**Results for films that contain hydrogen: band gap, ionisation energy and electron affinity**

For 19 films that contain hydrogen, the band gap, ionisation energy and electron affinity were calculated with r2SCAN, using GPAW. The values are collected below.

```json
[
  {"crystal": "Ge4H(0001)", "crystal structure": "–", "film": "13 Å, H-capped, H at the surface", "band gap (eV)": 0.3, "ionisation energy (eV)": 4.580, "electron affinity (eV)": 4.289},
  {"crystal": "SrAlSnH(11-20)", "crystal structure": "P3m1", "film": "8.9 Å", "band gap (eV)": 0.6, "ionisation energy (eV)": 4.034, "electron affinity (eV)": 3.451},
  {"crystal": "Si2Ge2H(0001)", "crystal structure": "–", "film": "13 Å, H-capped, H at the surface", "band gap (eV)": 0.9, "ionisation energy (eV)": 4.492, "electron affinity (eV)": 3.559},
  {"crystal": "InHO2(100)", "crystal structure": "Pmn2_1", "film": "5.0 Å", "band gap (eV)": 1.9, "ionisation energy (eV)": 6.301, "electron affinity (eV)": 4.353},
  {"crystal": "NaLiSiH6(110)", "crystal structure": "F-43m", "film": "10.0 Å", "band gap (eV)": 2.3, "ionisation energy (eV)": 4.968, "electron affinity (eV)": 2.683},
  {"crystal": "SrCaOsH6(110)", "crystal structure": "F-43m", "film": "5.2 Å", "band gap (eV)": 2.5, "ionisation energy (eV)": 3.935, "electron affinity (eV)": 1.470},
  {"crystal": "LiH(001)", "crystal structure": "rock salt", "film": "22.1 Å", "band gap (eV)": 2.9, "ionisation energy (eV)": 4.327, "electron affinity (eV)": 1.379},
  {"crystal": "Ca3H2I4(100)", "crystal structure": "I4/mmm", "film": "13.4 Å", "band gap (eV)": 3.0, "ionisation energy (eV)": 6.382, "electron affinity (eV)": 3.373},
  {"crystal": "NaHO(010)", "crystal structure": "P2_1/m", "film": "5.1 Å", "band gap (eV)": 3.1, "ionisation energy (eV)": 4.465, "electron affinity (eV)": 1.370},
  {"crystal": "YH2Cl(11-20)", "crystal structure": "P6/mmm", "film": "3.8 Å", "band gap (eV)": 3.2, "ionisation energy (eV)": 6.323, "electron affinity (eV)": 3.092},
  {"crystal": "SrH2(001)", "crystal structure": "Pnma", "film": "14.4 Å", "band gap (eV)": 3.6, "ionisation energy (eV)": 4.567, "electron affinity (eV)": 0.992},
  {"crystal": "MgH2(001)", "crystal structure": "rutile", "film": "4.5 Å", "band gap (eV)": 3.7, "ionisation energy (eV)": 5.247, "electron affinity (eV)": 1.544},
  {"crystal": "NaH(001)", "crystal structure": "rock salt", "film": "12.0 Å", "band gap (eV)": 3.8, "ionisation energy (eV)": 4.410, "electron affinity (eV)": 0.582},
  {"crystal": "CaH2(010)", "crystal structure": "Pnma", "film": "5.3 Å", "band gap (eV)": 3.9, "ionisation energy (eV)": 4.739, "electron affinity (eV)": 0.861},
  {"crystal": "Li2HCl(11-20)", "crystal structure": "R-3m", "film": "5.0 Å", "band gap (eV)": 4.0, "ionisation energy (eV)": 5.347, "electron affinity (eV)": 1.392},
  {"crystal": "Na2PtH6(110)", "crystal structure": "Fm-3m", "film": "10.2 Å", "band gap (eV)": 4.1, "ionisation energy (eV)": 6.487, "electron affinity (eV)": 2.417},
  {"crystal": "SrHBr(100)", "crystal structure": "P4/nmm", "film": "12.5 Å", "band gap (eV)": 4.4, "ionisation energy (eV)": 5.461, "electron affinity (eV)": 1.110},
  {"crystal": "H4BrN(110)", "crystal structure": "P-43m", "film": "11.2 Å", "band gap (eV)": 4.4, "ionisation energy (eV)": 5.851, "electron affinity (eV)": 1.462},
  {"crystal": "KHF2(100)", "crystal structure": "I4/mcm", "film": "14.0 Å", "band gap (eV)": 7.8, "ionisation energy (eV)": 8.654, "electron affinity (eV)": 0.838}
]
```

The electron affinity is largest for InHO2(100) (4.353 eV) and smallest for NaH(001) (0.582 eV). The band gap and the electron affinity tend to run against each other. A larger band gap usually comes with a smaller electron affinity. This does not hold for Na2PtH6(110) against NaHO(010). With 4.1 eV its band gap is larger than the 3.1 eV of NaHO(010), but its electron affinity is larger: 2.417 eV compared with 1.370 eV. A further case is H4BrN(110) compared with SrH2(001). Although H4BrN(110) has the larger band gap of the two, at 4.4 eV against 3.6 eV, it shows the larger electron affinity, 1.462 eV against 0.992 eV.